## Computed work function and density of states near the Fermi level for films with (001) faces

The table below lists the work function and density of states near the Fermi level of 6 films with (001) faces, calculated with RPBE in VASP 6.6.1. Structural relaxation preceded the calculations and was carried out with LDA.

| crystal | crystal structure | film | work function (eV) | DOS within 0.2 eV of the Fermi level (states/eV per atom) |
|---|---|---|---|---|
| MnGe(001) | P2_13 | 6.9 Å | 4.161 | 0.686 |
| PdSe2(001) | Pa-3 | 9.2 Å | 4.555 | 0.404 |
| Ti2N(001) | I4_1/amd | 6.5 Å | 3.355 | 0.659 |
| CoNi2CuPt2(001) | – | 12 Å, Co at the surface | 5.083 | 1.208 |
| Al2CoRu(001) | P2_1 | 9.3 Å | 4.384 | 1.071 |
| PdSi(001) | Pnma | 12.1 Å | 4.467 | 0.422 |

Within this set, the work function does not follow the density of states near the Fermi level in any recognizable way. Values of the density of states near the Fermi level extend from 1.208 states/eV per atom in the case of CoNi2CuPt2(001) to 0.404 states/eV per atom in the case of PdSe2(001).